# The mean nearest-neighbour distance and surface energy of films with (010) faces

For each of 10 films with (010) faces, the table gives the mean nearest-neighbour distance and surface energy as calculated with EAM in LAMMPS 22 Jul 2025.

```
crystal         crystal structure    film  mean nearest-neighbour distance (Å)  surface energy (J/m²)
FeCo(010)                    Cmmm  16.1 Å                                2.440                    1.8
Fe3CoNiPt(010)               Amm2   5.6 Å                                2.481                    2.1
Al2Cu(010)                   Cmmm  11.6 Å                                2.609                    1.3
W3Mo(010)                  P2_1/m   4.4 Å                                2.692                    2.5
TiMo2(010)                 P2_1/m   4.4 Å                                2.701                    1.9
WMo(010)                     Imma   6.7 Å                                2.716                    2.4
W3Mo2(010)                   Fmmm   6.7 Å                                2.716                    2.4
TaWMo(010)                   Amm2   4.5 Å                                2.721                    2.2
AgAu(010)                    Pmmn  12.1 Å                                2.802                    1.0
MgAl2(010)                   Cmmm  12.6 Å                                2.855                    0.7
```

Judged from this table, surface energy and mean nearest-neighbour distance are not related in any obvious manner. The values of surface energy span the interval between MgAl2(010), with 0.7 J/m², and W3Mo(010), with 2.5 J/m².